Calculated with revPBE in the unnamed code, the density and volume per atom of 12 crystals of space group Pm-3m are collected in the table below.

```
crystal  density (g/cm³)  volume per atom (Å³)
Be                 1.427                 10.49
V                  5.658                 14.95
Pd                 9.646                 18.32
Zn                 5.754                 18.87
Ti                 4.183                 19.00
Ga                 5.561                 20.82
Zr                 5.999                 25.25
Hf                11.659                 25.42
Sc                 2.743                 27.22
Cd                 6.617                 28.21
Mg                 1.425                 28.32
Tl                 9.358                 36.27
```

Across this set, the density does not follow the volume per atom in any clear way. In these units, density in g/cm³ equals 1.6605 times the mean atomic mass in u divided by the volume per atom in Å³. Of all entries, Hf shows the highest density and Mg the lowest, with 11.659 g/cm³ and 1.425 g/cm³ respectively.